The table lists Poisson's ratio and elastic constant C44 for 8 crystals that contain tantalum, calculated with MACE-MPA-0 in MACE.

| crystal | structure | Poisson's ratio | C44 (GPa) |
|---|---|---|---|
| TaS | I4_1md | 0.31 | 100.6 |
| TaNb2Co8Mo | P-4m2 | 0.35 | 82.1 |
| Ta2P3 | P-6m2 | 0.29 | 65.0 |
| TaO2 | Pa-3 | 0.39 | 54.9 |
| TaAl2Co | I-4m2 | 0.37 | 50.0 |
| Li4TaV2BiO12 | R3 | 0.28 | 41.9 |
| Ta2InCuO6 | R32 | 0.32 | 34.1 |
| Na3TaS4 | P-43m | 0.33 | 1.5 |

In this table, Poisson's ratio does not follow elastic constant C44 in any clear way. Poisson's ratio ranges from 0.28 for Li4TaV2BiO12 to 0.39 for TaO2.

Calculations of this kind do not determine which crystals can be made. Some of those listed exist only on paper.